### Volume per atom, formation energy and density of crystals that contain aluminium

This brief covers 7 crystals that contain aluminium. Their volume per atom, formation energy and density were calculated with WC, run in Quantum ESPRESSO. Unlike the other columns, the mean atomic mass comes from the formula alone.

```
crystal	structure	volume per atom (Å³)	formation energy (eV/atom)	mean atomic mass (u)	density (g/cm³)
CrAlFe2	Heusler	11.0	-0.18	47.67	7.2
AlInSbAs	R3m	28.6	-0.20	84.62	4.9
Al2SbAs	P3m1	25.9	-0.25	62.66	4.0
Al2CoCu	Heusler	12.0	-0.37	44.11	6.1
ZrAl3	Cu3Au type	16.9	-0.49	43.04	4.2
ScAlP2	P3m1	23.0	-0.71	33.47	2.4
AlInO3	R-3	10.6	-2.32	37.96	6.0
```

Where the mean atomic mass is higher, the formation energy is mostly higher too. AlInSbAs and CrAlFe2 run against this: AlInSbAs has the higher mean atomic mass (84.62 u against 47.67 u), yet its formation energy is lower, −0.20 eV/atom against −0.18 eV/atom. Of all the entries, CrAlFe2 has the highest formation energy, at −0.18 eV/atom. The lowest formation energy, −2.32 eV/atom, is found for AlInO3.